## Minimum direct gap, lattice parameter a and lattice parameter b for a set of crystals of space group C2/m that contain bromine

The table below lists the minimum direct gap, lattice parameter a and lattice parameter b of 6 crystals of space group C2/m that contain bromine. I calculated all values with PBE in SIESTA 5.4.2.

```
crystal   minimum direct gap (eV)   a (Å)  b (Å)
Li4BrCl3                    5.498  12.296   3.71
Cs2BrCl                     4.507  16.812   5.07
CdBiS2Br                    1.715  13.162   4.08
CdSbS2Br                    1.577  13.116   4.00
LiAg3Br4                    1.485  13.606   4.07
InCdS2Br                    1.443  13.050   3.89
```

- The lattice parameter a ranges from 12.296 Å for Li4BrCl3 up to 16.812 Å for Cs2BrCl.
- A larger lattice parameter b tends to come with a larger lattice parameter a here, although the pattern is not strict.
- Not every pair fits. The lattice parameter a of CdBiS2Br is smaller than that of LiAg3Br4 (13.162 Å against 13.606 Å), although the lattice parameter b of CdBiS2Br is larger (4.08 Å against 4.07 Å).